## Calculated Debye temperature and shear modulus for crystals that contain molybdenum

For 14 crystals that contain molybdenum, Debye temperature and shear modulus were calculated with PBEsol using VASP 6.6.1. The results are listed below.

```
crystal            elastic Debye temperature (K)  shear modulus (GPa)
Rb4MoS4 (P-43m)                           167.28                    8
Ta3Mo (P4/mmm)                            256.50                   60
MoO2 (Fd-3m)                              337.84                   32
Cd2MoSiO7 (Cm)                            351.31                   32
NbCoRuMo (Pmmm)                           393.30                   83
NbMo2 (CdI2 type)                         430.44                  104
PtRhMo2 (Pmm2)                            470.49                  168
Li5MoAsPN (Pmmm)                          545.86                   54
Ta2WMoN4 (Pmm2)                           560.01                  189
TiMoN (P3m1)                              616.71                  132
Al5Mo (R32)                               617.15                   91
WMo2Si6 (C222)                            637.39                  159
W3MoSi8 (Cmmm)                            645.47                  198
WMoSi4 (Cmme)                             676.46                  195
```

In most pairs of crystals, the one with the higher Debye temperature also has the higher shear modulus. The tendency does not hold for Al5Mo and PtRhMo2. With Debye temperature values of 617.15 K and 470.49 K, the shear modulus of Al5Mo is lower: 91 GPa against 168 GPa. W3MoSi8 has the highest shear modulus, 198 GPa, and Rb4MoS4 the lowest, 8 GPa. Averaged over the 4 crystals that contain tungsten, shear modulus is 185 GPa. Over the other crystals it is 76 GPa.

The calculations do not establish that all listed crystals can be made. Some exist only on paper.